Density of states near the Fermi level, mean nearest-neighbour distance and density of crystals of space group I4/mmm that contain palladium

Using PBEsol as implemented in VASP 6.6.1, we computed the density of states near the Fermi level, mean nearest-neighbour distance and density of 11 crystals of space group I4/mmm that contain palladium, and the table shows them side by side.

```
crystal   DOS within 0.2 eV of the Fermi level (states/eV per atom)  mean nearest-neighbour distance (Å)  density (g/cm³)
K2PdH4                                                        0.175                               1.9803            2.471
K2PdF4                                                        0.222                               2.2280            3.663
LaPd2P2                                                       0.300                               2.5233            8.042
Pd3Sn                                                         0.343                               2.7806           11.589
SrPd2Sb2                                                      0.373                               2.8255            7.796
BaPd2As2                                                      0.431                               2.7270            7.991
YbPd2Pb2                                                      0.440                               2.8421           10.972
LaPd2Si2                                                      0.520                               2.5965            7.598
SrPd2Ge2                                                      0.557                               2.6766            7.605
Nb3Pd4                                                        0.840                               2.7048           10.505
PdPt2                                                         1.883                               2.7493           18.543
```

K2PdH4 has the smallest mean nearest-neighbour distance in the set, 1.9803 Å, while that of YbPd2Pb2 is the largest, at 2.8421 Å. In most rows, density and mean nearest-neighbour distance move together: a higher density usually comes with a larger mean nearest-neighbour distance. One pair that goes against it is Nb3Pd4 and SrPd2Sb2. Although Nb3Pd4 has the higher density, 10.505 g/cm³ compared with 7.796 g/cm³, its mean nearest-neighbour distance of 2.7048 Å is smaller than the 2.8255 Å of SrPd2Sb2. LaPd2P2 and SrPd2Ge2 break the pattern as well. At 8.042 g/cm³, LaPd2P2 has the higher density of the two, compared with 7.605 g/cm³ for SrPd2Ge2, and its mean nearest-neighbour distance is nevertheless smaller, at 2.5233 Å against 2.6766 Å.